The following table gives the calculated elastic constant C12, density and minimum optical phonon frequency of 9 crystals of three elements. The calculations were carried out with SevenNet-0 in SevenNet.

| crystal | structure | C12 (GPa) | density (g/cm³) | min. optical phonon at Γ (cm⁻¹) |
|---|---|---|---|---|
| MgTiO3 | R3c | 119.21 | 3.782 | 218 |
| Hf2TiC3 | I4/mmm | 213.43 | 10.268 | 112 |
| AlWN2 | P3m1 | 134.18 | 8.523 | 103 |
| Hf4C3O | R-3m | 161.90 | 12.870 | 65 |
| Ta2CuRh | I4/mmm | 162.57 | 14.083 | 55 |
| Sb2SeO2 | I4/mmm | 80.28 | 6.810 | -61 |
| Na2Hf3Cl8 | R-3m | 40.05 | 4.761 | -99 |
| KPbAs | P4_2/mmc | 21.33 | 5.038 | -109 |
| Ge4Te3Se | Pm-3m | 7.81 | 5.967 | -117 |

The elastic constant C12 ranges from 7.81 GPa for Ge4Te3Se to 213.43 GPa for Hf2TiC3. A tendency is seen for the elastic constant C12 to increase with the minimum optical phonon frequency: crystals with a higher minimum optical phonon frequency mostly show a higher elastic constant C12. The tendency does not hold for MgTiO3 and Ta2CuRh. Here MgTiO3 has the higher minimum optical phonon frequency (218 cm⁻¹, against 55 cm⁻¹ for Ta2CuRh), but its elastic constant C12, 119.21 GPa, is lower than the 162.57 GPa found for Ta2CuRh.

A negative entry in the table of phonon frequencies is to be read as an imaginary frequency. Where one occurs, the structure is not stable in this form.